**Crystals of space group P2_1/m: maximum zone-centre phonon frequency without LO shift, density and minimum optical phonon frequency**

The data cover 9 crystals of space group P2_1/m. Their maximum zone-centre phonon frequency without LO shift, density and minimum optical phonon frequency were computed in the unnamed code at the r2SCAN level.

```
crystal  max. phonon at Γ, no LO shift (cm⁻¹)  density (g/cm³)  min. optical phonon at Γ (cm⁻¹)
GeSO3                                  939.19            3.183                             69.7
SrTiO3                                 842.03            3.729                             62.8
BaTiO3                                 820.27            4.356                             54.0
PbTiO3                                 803.37            6.587                             44.8
TiSnO3                                 796.97            4.913                             55.4
Si3Sn                                  475.37            3.627                             27.4
TiW                                    266.18           11.944                            134.9
TiNi                                   256.33            6.547                            155.0
NbMo                                   246.43            9.403                            180.7
```

The highest density in the table belongs to TiW, at 11.944 g/cm³. The lowest belongs to GeSO3, at 3.183 g/cm³. Crystals with a higher density mostly have a lower maximum zone-centre phonon frequency without LO shift. This is a tendency, and exceptions occur. Against the trend, the maximum zone-centre phonon frequency without LO shift of BaTiO3 is higher than that of Si3Sn, at 820.27 cm⁻¹ against 475.37 cm⁻¹. This holds although the density of BaTiO3 is higher, at 4.356 g/cm³ against 3.627 g/cm³.